### Computed lattice parameter c, band gap, elastic constant C33 and Poisson's ratio for crystals of space group P4_2/nmc

Calculations with rVV10, carried out in the unnamed code, provided the lattice parameter c, band gap, elastic constant C33 and Poisson's ratio of the 8 crystals of space group P4_2/nmc given in the table.

```
crystal,c (Å),band gap (eV),C33 (GPa),Poisson's ratio
MgI2,12.6145,2.930,18.57,0.319
CdI2,12.5024,1.690,19.44,0.337
ZnI2,12.3715,1.939,22.12,0.296
HgI2,12.2758,0.780,20.00,0.364
CuI2,12.1022,0.000,24.82,0.361
SiS2,11.0305,1.564,33.08,0.267
GeS2,10.8821,0.749,32.15,0.286
SnS2,10.7619,0.586,28.88,0.304
```

Where the Poisson's ratio is higher, the elastic constant C33 is mostly lower. This trend is not followed by HgI2 and MgI2. For HgI2, the Poisson's ratio is 0.364 and the elastic constant C33 is 20.00 GPa, while for MgI2 they are 0.319 and 18.57 GPa. Thus the Poisson's ratio of HgI2 is higher, but its elastic constant C33 is higher. The Poisson's ratio is highest for HgI2 (0.364) and lowest for SiS2 (0.267).